## Crystals that contain calcium, with band gaps

Given below are band gaps of 15 crystals that contain calcium, as calculated with PBEsol using Elk 10.4.9. The geometries used here come from an earlier relaxation with r2SCAN. Mean atomic masses are taken from the formulas, not from the calculations.

```
crystal        structure  mean atomic mass (u)  band gap (eV)
CaPb3         Cu3Au type                   165          0.000
Ca3Hf3Pb2C2        P-4m2                   109          0.000
Ca2AuAs          Heusler                    88          0.156
Ca3Te2Se           P-6m2                    76          1.573
Ca2TeSe            P-6m2                    72          2.123
CaHgO2              R-3m                    68          2.189
Ca3Ag3AsP2           P-6                    65          0.000
Ca6SiSnO2         P4/mmm                    42          0.000
CaZnO2             P-6m2                    34          0.744
CaAl2             P6/mmm                    31          0.000
CaAl2        cubic Laves                    31          0.000
CaO            rock salt                    28          3.549
CaAl2C2            P-3m1                    24          0.724
CaH2            fluorite                    14          0.000
CaH2              rutile                    14          2.677
```

No consistent trend links the mean atomic mass to the band gap across these crystals.

Calculated band gaps at the PBEsol level are usually lower than measured ones.